**Crystals of space group P-6m2: calculated volume per atom and density of states near the Fermi level**

The following values of volume per atom and density of states near the Fermi level for 10 crystals of space group P-6m2 are calculated, not measured. The calculations used LDA as implemented in SIESTA 5.4.2.

| crystal | volume per atom (Å³) | DOS within 0.2 eV of the Fermi level (states/eV per atom) |
|---|---|---|
| TiWN2 | 9.6 | 0.241 |
| MnNi3 | 10.0 | 1.656 |
| Ta2MoN3 | 10.2 | 0.381 |
| InB3N4 | 11.5 | 0.072 |
| Cu6PtIr3 | 12.5 | 0.887 |
| VReTe2S2 | 18.8 | 0.545 |
| NbWSe4 | 20.3 | 0.466 |
| AgGaS2 | 21.7 | 0.378 |
| TaSbP2I2 | 25.9 | 0.431 |
| NbBiTe4 | 28.3 | 0.880 |

The volume per atom shows no obvious dependence on the density of states near the Fermi level across the table.